The values in this table are calculated band gap and effective electron mass for 9 crystals that contain nitrogen, obtained with r2SCAN+rVV10 as implemented in the unnamed code. Unlike the other columns, the mean atomic mass follows directly from each formula.

```
crystal     structure  mean atomic mass (u)  band gap (eV)  electron mass (mₑ)
HfGaN2F         P-6m2                  59.0           2.07               0.243
Sn3N4          P6_3/m                  58.9           0.54               0.107
YSc7In4N12       I4mm                  43.0           0.74               0.294
Ge3N4          P6_3/m                  39.1           2.69               0.256
Sc6GaN7          C2/m                  31.3           0.64               0.294
AlGa2BN4           Cm                  29.2           3.34               0.304
Si3N4           I-43d                  20.0           4.70               0.605
AlB2PN2          Amm2                  17.9           1.11               0.390
Al3B5P2N6        P3m1                  17.6           0.36               0.069
```

- A larger band gap is, as a rule, accompanied by a larger effective electron mass.
- HfGaN2F departs from this pattern relative to Sc6GaN7. Its band gap is larger, 2.07 eV against 0.64 eV, while its effective electron mass is smaller, 0.243 mₑ against 0.294 mₑ.
- The same holds for Ge3N4 and AlB2PN2: although the band gap of Ge3N4 is larger, at 2.69 eV against 1.11 eV for AlB2PN2, the effective electron mass of Ge3N4 is smaller, at 0.256 mₑ against 0.390 mₑ.
- The effective electron mass is largest for Si3N4 (0.605 mₑ) and smallest for Al3B5P2N6 (0.069 mₑ).

These results do not establish that every listed crystal can be synthesized. Some are known only from calculations.